### Calculated mean nearest-neighbour distance and band gap of single layers

For 18 single layers, the mean nearest-neighbour distance and band gap were calculated with PBE, using VASP 6.6.1, and the results are collected in the following table.

| crystal | mean nearest-neighbour distance (Å) | band gap (eV) |
|---|---|---|
| Ga6SeS5 | 2.3713 | 2.2 |
| Sc2ZnS4 | 2.3976 | 0.0 |
| TiCrSeS2 | 2.4135 | 0.0 |
| GaAuSeS | 2.4641 | 0.0 |
| Hf2VSe2S4 | 2.4918 | 0.0 |
| HfNbS4 | 2.5015 | 0.0 |
| NbSbS4 | 2.5045 | 0.0 |
| Mo3TeSe5 | 2.5646 | 1.4 |
| HfGeSe3S | 2.5726 | 0.0 |
| GeSn3Se4S4 | 2.5764 | 0.6 |
| ReTeSe | 2.5911 | 0.0 |
| Al2TeSe2 | 2.6173 | 0.0 |
| HfSn3Te2Se2S4 | 2.6402 | 0.0 |
| Mo3Te5Se | 2.6526 | 1.2 |
| In2TeSeS | 2.7405 | 0.0 |
| Sn3TeSe5 | 2.7647 | 0.5 |
| HfTe2 | 2.8979 | 0.0 |
| ZrTe5 | 2.9059 | 0.0 |

When the mean nearest-neighbour distance is compared with the band gap, no consistent pattern is found for these crystals. Of the crystals listed, ZrTe5 has the largest mean nearest-neighbour distance (2.9059 Å), while Ga6SeS5 has the smallest mean nearest-neighbour distance (2.3713 Å). The crystals HfSn3Te2Se2S4 and Mo3Te5Se have nearly the same mean nearest-neighbour distance (2.6402 Å and 2.6526 Å), yet their values of band gap differ clearly: 0.0 eV against 1.2 eV.